## Minimum direct gaps of crystals of three elements

Using VASP with LAK, the minimum direct gaps were calculated for 10 crystals of three elements. The table shows the results. Structures were not relaxed with the method used here but earlier, with PBE. The mean atomic mass is not a result of the calculations. It follows directly from the formula.

| crystal | structure | mean atomic mass (u) | minimum direct gap (eV) |
|---|---|---|---|
| HfPbO3 | R3m | 86.7 | 3.667 |
| KBiO2 | R-3m | 70.0 | 2.206 |
| GaBiO3 | I4/mcm | 65.3 | 2.129 |
| GeSnC2 | P3m1 | 53.8 | 1.966 |
| ZnCdO2 | Pmc2_1 | 52.4 | 0.607 |
| ScTaO4 | P2_1 | 48.3 | 3.802 |
| RbAsF6 | R-3 | 34.3 | 5.851 |
| MgZnO2 | R3m | 30.4 | 2.104 |
| Si3Ge3N8 | C2 | 29.6 | 3.808 |
| NbAl3O7 | Cmmm | 26.0 | 2.063 |

For these crystals, the mean atomic mass does not follow the minimum direct gap in any clear way. For the 7 crystals that contain oxygen, the minimum direct gap averages 2.368 eV. The other crystals average 3.875 eV.